Computed Poisson's ratio and lattice parameter a for a set of crystals of space group R3

The table below collects the calculated Poisson's ratio and lattice parameter a of 8 crystals of space group R3, obtained with rigid-ion Morse in LAMMPS. Unlike the other columns, the mean atomic mass comes from the formula, not from the calculations.

```
crystal      mean atomic mass (u)  Poisson's ratio  a (Å)
MgZnSiGeO6                  28.64            0.305   4.88
Zn4SiGe3O12                 34.97            0.292   4.94
Mg2TiSiO6                   22.06            0.306   4.96
Mg2TiGeO6                   26.51            0.292   5.03
Mg2TiSnO6                   31.12            0.296   5.19
SrTiFe2O6                   34.32            0.304   5.27
MnCoSn2O6                   44.73            0.270   5.29
ZrTiMn2O6                   34.50            0.294   5.32
```

Where the Poisson's ratio is higher, the mean atomic mass is usually lower. One exception is SrTiFe2O6: its Poisson's ratio is higher than that of Mg2TiGeO6 (0.304 against 0.292), yet its mean atomic mass, 34.32 u, is higher than that of Mg2TiGeO6, 26.51 u. Among the 3 crystals that contain silicon, the mean Poisson's ratio is 0.301, compared with 0.291 for the remaining ones.